Computed mean nearest-neighbour distance and band gap for crystals that contain antimony

The table lists the mean nearest-neighbour distance and band gap of 6 crystals that contain antimony, calculated with PBEsol in VASP. The mean atomic mass in the table follows from the formula and is not a calculated result.

| crystal | structure | mean nearest-neighbour distance (Å) | band gap (eV) | mean atomic mass (u) |
|---|---|---|---|---|
| Al2InBSb2P2 | Pmm2 | 2.33 | 0.00 | 60.6 |
| In5Sb3As2 | Imm2 | 2.70 | 0.00 | 108.9 |
| CrSb2 | Pnn2 | 2.65 | 0.00 | 98.5 |
| Pb2SbPO6 | Pmm2 | 1.93 | 0.70 | 66.3 |
| Sb4SeS5 | P2_1/m | 2.55 | 0.97 | 72.6 |
| TaAl2SbO8 | P2 | 1.90 | 3.18 | 40.4 |

For Pb2SbPO6 and TaAl2SbO8, the band gap differs clearly (0.70 eV and 3.18 eV), although the mean nearest-neighbour distance is nearly the same (1.93 Å and 1.90 Å). Ranking the crystals by mean nearest-neighbour distance and by band gap gives broadly opposite orders, with a larger mean nearest-neighbour distance usually meaning a smaller band gap. Sb4SeS5 departs from this tendency: its mean nearest-neighbour distance is larger than that of Al2InBSb2P2 (2.55 Å against 2.33 Å), yet its band gap is larger (0.97 eV against 0.00 eV).

These results do not establish that every crystal listed can be synthesised. Some are known only as calculated structures.